Crystals that contain beryllium: band gap and volume per atom

This entry collects band gap and volume per atom for 8 crystals that contain beryllium. None of the values is measured: I calculated all of them in SIESTA with optB88-vdW.

```
crystal            band gap (eV)  volume per atom (Å³)
Be2CdHgS4 (P3m1)            0.72                  19.9
BePt2Si (Heusler)           0.00                  13.3
Li2BeSiO4 (Pc)              6.01                   9.0
BeNi (CsCl type)            0.00                   8.7
ZnBeO2 (Pmn2_1)             2.51                   9.4
ZnBeSe2 (P3m1)              2.25                  20.5
BeAgPt2 (Heusler)           0.00                  14.6
BeSiN2 (P-6m2)              0.00                   9.8
```

I find no clear connection between volume per atom and band gap among these crystals.